# Computed minimum direct gap and mean nearest-neighbour distance of selected sheets that contain tin

Calculations were carried out with VASP at the r2SCAN+D3(BJ) level for 10 sheets that contain tin. The minimum direct gap and mean nearest-neighbour distance obtained are listed below.

\begin{tabular}{lrrr}
\hline
crystal & form & minimum direct gap (eV) & mean nearest-neighbour distance (Å) \\
\hline
GeSnBi4Te8 & single layer & 0.6 & 3.016 \\
GeSn3Se8 & 2 layers & 0.7 & 2.647 \\
ZnSnTe2 & parallel, Te over a hollow & 0.8 & 2.706 \\
ZrSnSe2S2 & single layer & 0.8 & 2.599 \\
TiSn2Se3S3 & single layer & 0.9 & 2.528 \\
ZrSn3S8 & single layer & 1.6 & 2.563 \\
Zr2HfSnS8 & single layer & 1.6 & 2.542 \\
GeSn2S6 & single layer & 1.9 & 2.457 \\
Hf2SnS6 & single layer & 2.0 & 2.521 \\
SnF4 & 4 layers & 4.3 & 1.952 \\
\hline
\end{tabular}

The extremes of the minimum direct gap are given by SnF4 with 4.3 eV at the upper end and by GeSnBi4Te8 with 0.6 eV at the lower end. Crystals with a larger minimum direct gap tend to have a smaller mean nearest-neighbour distance. Not every pair fits. For ZrSn3S8 the minimum direct gap is 1.6 eV and the mean nearest-neighbour distance is 2.563 Å. For TiSn2Se3S3 they are 0.9 eV and 2.528 Å. The mean nearest-neighbour distance of ZrSn3S8 is larger, although its minimum direct gap is larger. Averaged over the 3 crystals that contain selenium, the minimum direct gap is 0.8 eV. For the remaining crystals, the average is 1.8 eV.